# Elastic constant C13, density, longitudinal speed of sound and volume per atom of crystals that contain rubidium

Below are calculated values of the elastic constant C13, density, longitudinal speed of sound and volume per atom for 18 crystals that contain rubidium. The method throughout was r2SCAN, run in the unnamed plane-wave code.

```
crystal      structure  C13 (GPa)  density (g/cm³)  longitudinal speed of sound (km/s)  volume per atom (Å³)
RbPb2AsBr2       P-6m2       20.4            6.026                                2.79                33.739
RbSr2AsBr2       P-6m2       11.2            3.857                                3.37                35.548
CsRbBr2         P4/mmm        7.5            4.155                                2.63                37.781
Rb3Mo2Cl9     P6_3/mmc        6.7            3.278                                2.75                27.764
RbMgBi          P4/nmm       11.3            4.901                                2.75                35.999
Rb2KTa2NbO9       P3m1       56.2            6.790                                5.04                13.188
Rb2TaNbO6       P4/mmm       88.5            6.827                                7.41                13.153
Rb2KTa3O9         P3m1       66.9            7.598                                5.16                13.068
RbGe2AsBr2       P-6m2       25.1            4.548                                3.45                28.323
ThRb2F6          P-62m       23.3            5.501                                3.68                17.339
Rb2KNb3O9         P3m1       41.5            5.200                                5.32                13.470
RbKSn2O3          R-3m        5.5            4.341                                3.77                22.404
RbSn2AsBr2       P-6m2       22.1            4.766                                3.12                32.379
RbKBr2          P4/mmm        6.4            3.545                                2.95                33.301
Rb5Ca2As3       I4/mmm       10.8            3.360                                3.37                36.194
RbClO3             R3m       14.7            3.239                                3.31                17.319
Rb3Cr2Cl9     P6_3/mmc        5.8            2.970                                2.86                27.137
Rb3W2Cl9      P6_3/mmc        8.7            4.062                                2.59                27.541
```

There is a general tendency in the table for a higher elastic constant C13 to go with a higher density, although it does not hold for every pair. Compare RbClO3 and RbKSn2O3. Although RbClO3 has the higher elastic constant C13 (14.7 GPa, with 5.5 GPa for RbKSn2O3), its density is lower, at 3.239 g/cm³ against 4.341 g/cm³. Elastic constant C13 runs from 5.5 GPa for RbKSn2O3 up to 88.5 GPa for Rb2TaNbO6.